**Calculated band gaps of crystals of space group Pm**

For 11 crystals of space group Pm, the table gives the band gaps. These are calculated values, obtained with PBE0@PBE in GPAW. The crystal structures were relaxed beforehand with r2SCAN+D3(BJ). The mean atomic mass is not a result of the calculations. It follows directly from the formula.

| crystal | mean atomic mass (u) | band gap (eV) |
|---|---|---|
| Al8Te3Se3S2 | 56.2 | 2.242 |
| WMo3Se2S6 | 68.5 | 2.015 |
| Ga8Te3Se3S2 | 77.6 | 2.038 |
| Mo4Se7S | 80.7 | 1.996 |
| WMoTeS3 | 83.9 | 2.008 |
| WMoSe3S | 91.5 | 1.999 |
| GaIn3TeSe3 | 97.3 | 1.519 |
| HfPtSe2S2 | 99.3 | 1.756 |
| In8Te3Se3S2 | 100.1 | 1.566 |
| Ga2In6Te3Se5 | 100.4 | 1.407 |
| Hf2Se3S | 104.3 | 1.956 |

The band gap and the mean atomic mass tend to move in opposite directions, so a larger band gap usually comes with a lower mean atomic mass. Compare Hf2Se3S and GaIn3TeSe3. The band gap is larger for Hf2Se3S (1.956 eV against 1.519 eV), but the mean atomic mass of Hf2Se3S is higher (104.3 u against 97.3 u), contrary to the trend. In this table, Al8Te3Se3S2 has the largest band gap, at 2.242 eV, and Ga2In6Te3Se5 the smallest, at 1.407 eV.